Crystals with the antifluorite structure: minimum direct gap, elastic constant C12 and transverse speed of sound

Here we compare 14 crystals with the antifluorite structure by their minimum direct gap, elastic constant C12 and transverse speed of sound. All values come from calculations with PBEsol in Quantum ESPRESSO.

| crystal | minimum direct gap (eV) | C12 (GPa) | transverse speed of sound (km/s) |
|---|---|---|---|
| Sr2Si | 0.24 | 12.87 | 2.404 |
| Ca2Si | 0.47 | 15.75 | 3.552 |
| Ca2Sn | 0.66 | 15.80 | 2.607 |
| Ca2Pb | 0.68 | 14.95 | 2.131 |
| K2Pt | 1.50 | 10.95 | 1.339 |
| Na2Te | 2.01 | 13.18 | 1.936 |
| Rb2Te | 2.14 | 8.60 | 1.312 |
| Rb2Se | 2.17 | 9.80 | 1.458 |
| Rb2O | 2.21 | 9.26 | 1.549 |
| Na2S | 2.43 | 16.69 | 3.123 |
| K2S | 2.61 | 12.77 | 2.326 |
| Li2Te | 3.13 | 16.77 | 2.317 |
| Li2Se | 3.35 | 18.92 | 3.034 |
| Li2S | 4.21 | 20.23 | 4.464 |

As a rule, the elastic constant C12 is higher where the transverse speed of sound is higher. Ca2Si runs against this tendency: its transverse speed of sound is higher than that of Li2Te (3.552 km/s against 2.317 km/s), yet its elastic constant C12 is lower (15.75 GPa against 16.77 GPa). Each step down the group lowers the transverse speed of sound, as the series Li2S 4.464 km/s, Li2Se 3.034 km/s, Li2Te 2.317 km/s shows.